Computed effective electron masses for crystals that contain sulfur

For 10 crystals that contain sulfur, we calculated the effective electron masses with PBEsol in FLEUR, and the results are collected in the table below. The crystal structures used here had previously been relaxed with PBE+D3(BJ). Mean atomic masses were taken from the formulas and are not results of the calculations. Whether each of these crystals can actually be made is not established by such calculations. Some are known only on paper.

| crystal | structure | electron mass (mₑ) | mean atomic mass (u) |
|---|---|---|---|
| HgS | P3_221 | 0.79 | 116.33 |
| WMoSe2S2 | P-6m2 | 0.61 | 83.64 |
| MoS2 | R3m | 0.59 | 53.36 |
| MoS2 | P6_3/mmc | 0.57 | 53.36 |
| Zr2SeS3 | P3m1 | 0.53 | 59.60 |
| PtSnS4 | P2/m | 0.46 | 73.67 |
| Sc2Zn2S5 | P-3m1 | 0.38 | 42.33 |
| HfSnSe3S | P3m1 | 0.38 | 94.36 |
| InSbS3 | C2/m | 0.36 | 66.55 |
| GaInSeS | R3m | 0.11 | 73.89 |

The effective electron mass ranges from 0.11 mₑ for GaInSeS to 0.79 mₑ for HgS. In the present data, effective electron mass and mean atomic mass vary largely independently of each other. Separating the 3 crystals that contain molybdenum from the rest gives mean effective electron masses of 0.59 mₑ and 0.43 mₑ, respectively.